## Table of minimum optical phonon frequency, maximum zone-centre phonon frequency without LO shift and band gap for crystals of space group P4mm that contain oxygen

Below are PBEsol values of minimum optical phonon frequency, maximum zone-centre phonon frequency without LO shift and band gap for 8 crystals of space group P4mm that contain oxygen, all calculated with SIESTA.

```
crystal     min. optical phonon at Γ (cm⁻¹)  max. phonon at Γ, no LO shift (cm⁻¹)  band gap (eV)
Re2MoSeO12                             -212                               1021.79           0.00
WMoO6                                  -129                               1015.17           0.00
BaTiO3                                 -115                                512.73           1.76
ZrSnO3                                 -103                                589.46           1.30
TiGeO3                                  -87                                804.82           1.60
HfPbO3                                  -38                                570.54           2.23
Sr2ZrHfO6                                49                                792.18           3.36
PbTiO3                                   74                                585.64           1.68
```

Crystals with a larger band gap tend to have a higher minimum optical phonon frequency as well. Compared with TiGeO3, BaTiO3 has a larger band gap (1.76 eV versus 1.60 eV) and yet a lower minimum optical phonon frequency (-115 cm⁻¹ versus -87 cm⁻¹). The same kind of exception is seen for HfPbO3 relative to PbTiO3. The band gap of HfPbO3 is larger at 2.23 eV versus 1.68 eV, yet its minimum optical phonon frequency of -38 cm⁻¹ is lower than the 74 cm⁻¹ found for PbTiO3. PBEsol tends to give band gaps below the measured values. A negative frequency in the table marks an imaginary phonon mode. Where one appears, the structure is not stable in this form.